# Outward shift of the neighbours, defect formation energy and maximum shift of a host atom of germanium vacancies

The following 12 germanium vacancies are listed with their outward shift of the neighbours, defect formation energy and maximum shift of a host atom, as calculated with PBEsol in the program GPAW.

| crystal | crystal structure | defect | mean outward shift of neighbours (Å) | defect formation energy (eV) | max. shift of a host atom (Å) |
|---|---|---|---|---|---|
| HfGe2 | Cmcm | Ge vacancy (6-fold site), cell of 29 atoms | −0.093 | 1.031 | 0.37 |
| Ge7C | P-43m | Ge vacancy (next to 1 C), cell of 31 atoms | 0.350 | 1.940 | 0.43 |
| Ge3Sn | Cm | Ge vacancy (site 8 of 9), cell of 23 atoms | −0.313 | 2.016 | 0.57 |
| Ge | P6_3/mmc | Ge vacancy (site 1 of 2), cell of 31 atoms | −0.316 | 2.145 | 0.49 |
| SiGe7 | Cmm2 | Ge vacancy (site 4 of 5), cell of 31 atoms | −0.348 | 2.251 | 0.44 |
| SiGe | I-4m2 | Ge vacancy (next to 4 Ge), cell of 29 atoms | −0.407 | 2.521 | 0.46 |
| SiGe3 | P-4m2 | Ge vacancy (next to 4 Ge), cell of 31 atoms | −0.346 | 2.594 | 0.44 |
| CaBe2Ge2 | P4/nmm | Ge vacancy (5-fold site), cell of 29 atoms | 0.088 | 2.688 | 0.09 |
| Si5Ge7 | Pm | Ge vacancy (site 5 of 7), cell of 23 atoms | −0.427 | 2.716 | 0.64 |
| Si5Ge3 | Cm | Ge vacancy (site 3 of 3), cell of 31 atoms | −0.579 | 2.777 | 1.98 |
| Si4Ge3Sn | P3m1 | Ge vacancy (next to 4 Si), cell of 31 atoms | −0.182 | 3.036 | 0.38 |
| Si2GeN4 | P2_1/m | Ge vacancy, cell of 27 atoms | 0.054 | 9.476 | 0.16 |

Among these crystals, the outward shift of the neighbours is largest for the Ge vacancy in Ge7C and smallest for the Ge vacancy in Si5Ge3, at 0.350 Å and −0.579 Å respectively. Crystals with a larger outward shift of the neighbours tend to have a smaller maximum shift of a host atom. The Ge vacancy in Ge3Sn and the Ge vacancy in SiGe7 go against this tendency. The outward shift of the neighbours of the Ge vacancy in Ge3Sn is larger (−0.313 Å against −0.348 Å), while its maximum shift of a host atom is larger: 0.57 Å against 0.44 Å. Grouping the table shows a mean outward shift of the neighbours of −0.319 Å among the 7 crystals that contain silicon and of −0.057 Å among the remainder.